### Crystals that contain sulfur compared by maximum zone-centre phonon frequency without LO shift, elastic constant C44, minimum optical phonon frequency and transverse speed of sound

The table covers 19 crystals that contain sulfur. Each row gives maximum zone-centre phonon frequency without LO shift, elastic constant C44, minimum optical phonon frequency and transverse speed of sound as calculated with PET-MAD-S 1.6, using UPET.

| crystal | max. phonon at Γ, no LO shift (cm⁻¹) | C44 (GPa) | min. optical phonon at Γ (cm⁻¹) | transverse speed of sound (km/s) |
|---|---|---|---|---|
| V2SiS2N2 (P-6m2) | 974 | 138 | 125 | 5.51 |
| MgSnCS (R3m) | 672 | 19 | 103 | 2.58 |
| HfSiS (P4/nmm) | 357 | 93 | 103 | 3.36 |
| Re3WTe4S4 (R3m) | 398 | 31 | 95 | 1.99 |
| Ta2SeS (P-6m2) | 308 | 117 | 89 | 2.13 |
| Sr3SeS2 (P-3m1) | 263 | 40 | 83 | 2.89 |
| Cu3AsS4 (I-42m) | 321 | 47 | 79 | 2.69 |
| Ga2CS (R-3m) | 479 | 59 | 64 | 3.78 |
| Mg2Zn3SeS4 (I-4m2) | 396 | 35 | 60 | 2.76 |
| Li3SI (R3) | 461 | 13 | 58 | 2.22 |
| NaNbSeS (P-6m2) | 391 | 39 | 47 | 3.04 |
| InCuSeS (P-4) | 306 | 34 | 46 | 2.05 |
| Pb3Se2S (P-3m1) | 195 | 38 | 40 | 1.74 |
| TlCuSeS (P-4) | 289 | 32 | 38 | 1.77 |
| Mg2SnPb2S5 (R3m) | 330 | 43 | 36 | 2.50 |
| Pb5SeS4 (R-3m) | 250 | 41 | 30 | 1.87 |
| CdSn3S4 (R-3m) | 240 | 31 | 22 | 2.09 |
| Hg4Te3S (P-4m2) | 203 | 16 | 17 | 1.22 |
| Sn5Te4S (I4/mmm) | 151 | 9 | -126 | 1.82 |

Hg4Te3S has the lowest transverse speed of sound, 1.22 km/s, and V2SiS2N2 the highest, 5.51 km/s. As a rule, though not a strict one, a crystal with a higher maximum zone-centre phonon frequency without LO shift also has a higher transverse speed of sound.

Against this tendency, Re3WTe4S4 has a higher maximum zone-centre phonon frequency without LO shift than Sr3SeS2 (398 cm⁻¹ against 263 cm⁻¹) and yet a lower transverse speed of sound (1.99 km/s against 2.89 km/s). MgSnCS and HfSiS break the trend too: MgSnCS has the higher maximum zone-centre phonon frequency without LO shift (672 cm⁻¹ against 357 cm⁻¹), yet its transverse speed of sound of 2.58 km/s is lower than the 3.36 km/s of HfSiS. I list imaginary phonon frequencies as negative numbers here. Any negative entry therefore means that the structure is not stable in this form. Calculations of this kind cannot show that all of these crystals can be made. Some of them exist only on paper.